Values of distance to the site's neighbours, change in volume per atom and maximum gap near the Fermi level calculated for oxygen-doped crystals that contain carbon

For 6 oxygen-doped crystals that contain carbon, the distance to the site's neighbours, change in volume per atom and maximum gap near the Fermi level were calculated with r2SCAN. The calculations were performed with the unnamed plane-wave code, and the results are collected in the table.

| crystal | crystal structure | defect | mean distance to neighbours (Å) | change in volume (%) | max. gap near the Fermi level (eV) |
|---|---|---|---|---|---|
| BC2N | P222_1 | O-doped, −0.8% biaxial strain in the (010) plane, cell of 32 atoms | 1.719 | 1.1 | 0.716 |
| C | diamond | O-doped, cell of 54 atoms | 1.720 | 1.3 | 1.367 |
| NiCN2 | Cmcm | O-doped, cell of 32 atoms | 1.208 | 1.1 | 1.538 |
| SiC | zinc blende | O-doped, cell of 54 atoms | 2.010 | -0.2 | 1.644 |
| MnCN2 | R-3m | O-doped, cell of 32 atoms | 1.213 | -0.1 | 1.780 |
| KCSN | Pbcm | O-doped, cell of 32 atoms | 1.223 | 0.0 | 1.807 |

Where the change in volume per atom is larger, the maximum gap near the Fermi level is mostly smaller. This trend is not followed by O-doped KCSN and O-doped SiC. For O-doped KCSN, the change in volume per atom is 0.0 % and the maximum gap near the Fermi level is 1.807 eV, while for O-doped SiC they are -0.2 % and 1.644 eV. Thus the change in volume per atom of O-doped KCSN is larger, but its maximum gap near the Fermi level is larger. Of the crystals listed, O-doped KCSN has the largest maximum gap near the Fermi level (1.807 eV) and O-doped BC2N the smallest maximum gap near the Fermi level (0.716 eV).